## The net spin moments per atom of crystals that contain iron

For 14 crystals that contain iron, the net spin moments per atom were calculated with rSCAN in GPAW. The values are collected in the following table. Before these calculations, all structures were relaxed with PBEsol. The column with the mean atomic mass is derived from the formula and not from any calculation.

| crystal | structure | net moment per atom (μB) | mean atomic mass (u) |
|---|---|---|---|
| LiFeS2 | P-3m1 | 0.0 | 32 |
| FeCoB2 | Pmn2_1 | 0.3 | 34 |
| TiFe2BiO6 | R3 | 0.0 | 46 |
| Fe2BiAsO6 | R3 | 1.0 | 49 |
| SrLa2FeO6 | R-3 | 0.4 | 52 |
| BaLa2FeO6 | R-3 | 0.4 | 57 |
| FeNi3 | Cu3Au type | 1.3 | 58 |
| Fe4SbAs | P4mm | 1.7 | 70 |
| Fe8PbSbAs2 | I4mm | 1.8 | 77 |
| Fe2TeSe | P-6m2 | 1.2 | 80 |
| FeCoNiPt | Pmmm | 1.5 | 92 |
| SrFe2Bi2 | I4/mmm | 1.1 | 123 |
| FeNiPt2 | P4/mmm | 1.3 | 126 |
| FeAuPt2 | P4/mmm | 1.1 | 161 |

Crystals with a larger net spin moment per atom tend to have a higher mean atomic mass as well. One counterexample is Fe4SbAs, whose net spin moment per atom of 1.7 μB is larger than that of FeAuPt2 (1.1 μB). Its mean atomic mass of 70 u is nevertheless lower than the 161 u found for FeAuPt2. A mean net spin moment per atom of 1.5 μB is found for the 3 crystals that contain arsenic, compared with 0.8 μB for the rest.